## Crystals of space group Pm and their Debye temperature, longitudinal speed of sound and volume per atom

UPET 0.3.1 calculations with PET-OMAD-S supplied the Debye temperature, longitudinal speed of sound and volume per atom of the 15 crystals of space group Pm tabulated below. Mean atomic masses in the table come directly from the formulas, not from the calculations.

| crystal | elastic Debye temperature (K) | longitudinal speed of sound (km/s) | mean atomic mass (u) | volume per atom (Å³) |
|---|---|---|---|---|
| Ti4Ta2NbMoC8 | 659 | 7.513 | 52.4 | 10.330 |
| HfV3Si4 | 532 | 6.716 | 55.5 | 13.856 |
| HfNb3Si4 | 474 | 6.224 | 71.2 | 15.508 |
| Ta2WCN2 | 503 | 6.062 | 97.6 | 11.204 |
| AlIn3N4 | 436 | 6.029 | 53.4 | 14.119 |
| Al2In3AsP2N2 | 342 | 5.329 | 56.3 | 19.364 |
| Ta2Nb2Si3Ge | 346 | 5.266 | 88.1 | 15.915 |
| HfTa3Si4 | 377 | 5.135 | 104.2 | 15.420 |
| Al3GaSb2AsP | 314 | 4.987 | 62.5 | 24.987 |
| TiPtSiGe | 315 | 4.840 | 85.9 | 15.692 |
| Pt3WSi4 | 322 | 4.792 | 110.2 | 14.824 |
| GaIn3SbAs3 | 224 | 3.822 | 95.1 | 28.299 |
| Al2Ga3In5Sb10 | 216 | 3.715 | 102.7 | 31.597 |
| WMoSn2O10 | 226 | 3.086 | 48.4 | 15.860 |
| Ge5Pb3 | 151 | 2.947 | 123.1 | 28.241 |

Between Ge5Pb3, at 151 K, and Ti4Ta2NbMoC8, at 659 K, lie all other Debye temperatures of the table. The Debye temperature and the longitudinal speed of sound mostly rise together in this table. Compared with Al2In3AsP2N2, HfTa3Si4 has a higher Debye temperature, 377 K against 342 K. Even so, its longitudinal speed of sound of 5.135 km/s is lower than that of Al2In3AsP2N2, 5.329 km/s. Replacing one element by the next in its group lowers the Debye temperature at each step: HfV3Si4 532 K, HfNb3Si4 474 K, HfTa3Si4 377 K.